## Crystals that contain selenium, calculated minimum optical phonon frequency and maximum zone-centre phonon frequency without LO shift

The table below lists the minimum optical phonon frequency and maximum zone-centre phonon frequency without LO shift of 9 crystals that contain selenium, as calculated with PET-OMat-S in UPET.

```
crystal	structure	min. optical phonon at Γ (cm⁻¹)	max. phonon at Γ, no LO shift (cm⁻¹)
W3SeO12	P4	-59.6	1029.81
RuSe2	Pnnm	125.6	275.64
Cd2Pb3Se2S3	R3m	-44.2	224.72
ZnCdSe2	P6_3mc	31.7	221.31
ZnNiSe2	R-3m	61.6	202.67
Ge3PbSe8	Cmmm	-96.1	192.01
InAgSe2	I-42d	28.9	191.90
CdSnSe2	R-3m	41.2	132.63
SbSe3	P4/mmm	36.6	108.39
```

The highest minimum optical phonon frequency in the table is found for RuSe2 (125.6 cm⁻¹), the lowest for Ge3PbSe8 (-96.1 cm⁻¹). The minimum optical phonon frequency and the maximum zone-centre phonon frequency without LO shift do not appear to be related in any clear way here.

In the table of phonon frequencies, imaginary frequencies are listed as negative numbers. Where they are present, the structure is taken to be unstable in the given form.